Calculated degree of spin polarisation near the Fermi level and net spin moment per atom for a set of crystals that contain barium

The following table presents the degree of spin polarisation near the Fermi level and net spin moment per atom of 6 crystals that contain barium, as calculated with r2SCAN using the unnamed plane-wave code. The calculations rest on crystal structures obtained beforehand by relaxation with PBEsol. The column for mean atomic mass is derived from the composition of each crystal rather than from the calculations.

| crystal | degree of spin polarisation (%) | net moment per atom (μB) | mean atomic mass (u) |
|---|---|---|---|
| BaCaRu2O6 (Pm) | 70.72 | 0.4 | 47.6 |
| Ba2VMnO6 (Pmm2) | 88.90 | 0.4 | 47.7 |
| Ba2VMnO6 (P4/mmm) | 69.79 | 0.4 | 47.7 |
| BaTiGa4 (P6/mmm) | 2.87 | 0.3 | 77.3 |
| Ba2VCoO6 (Pmm2) | 61.96 | 0.3 | 48.1 |
| Ba2VCrO6 (P4/mmm) | 87.46 | 0.3 | 47.4 |

In general, the mean atomic mass tends to be lower where the degree of spin polarisation near the Fermi level is higher. Ba2VMnO6 (Pmm2) and BaCaRu2O6 do not follow the tendency. The degree of spin polarisation near the Fermi level is 88.90 % for Ba2VMnO6 (Pmm2) and 70.72 % for BaCaRu2O6, so higher for Ba2VMnO6 (Pmm2), while the mean atomic mass of Ba2VMnO6 (Pmm2) (47.7 u) is higher than that of BaCaRu2O6 (47.6 u).